This table collects calculated maximum atomic spin moments for 7 crystals of space group R3m, obtained with LDA in CP2K. The calculations used crystal structures that had been relaxed beforehand with rev-vdW-DF2. The mean atomic mass is taken from the formula, so it is not an output of the calculations.

| crystal | mean atomic mass (u) | max. spin moment of an atom (μB) |
|---|---|---|
| MnInPCl | 59.0 | 3.232 |
| MnNiSe2 | 67.9 | 3.595 |
| MnNiTe2 | 92.2 | 3.694 |
| MnBiO3 | 62.4 | 3.862 |
| TiMnSe3 | 67.9 | 4.254 |
| MnBi2Te2S2 | 113.2 | 4.605 |
| MnBi2Te2Se2 | 126.6 | 4.629 |

The mean atomic mass and the maximum atomic spin moment tend to rise together: a higher mean atomic mass usually goes with a larger maximum atomic spin moment. MnNiSe2 goes against this tendency: its mean atomic mass is higher than that of MnBiO3 (67.9 u against 62.4 u), yet its maximum atomic spin moment is smaller (3.595 μB against 3.862 μB). Grouping the crystals shows that the 3 which contain bismuth reach a mean maximum atomic spin moment of 4.365 μB, against 3.694 μB for the others. Among these crystals, the maximum atomic spin moment is largest for MnBi2Te2Se2 (4.629 μB) and smallest for MnInPCl (3.232 μB).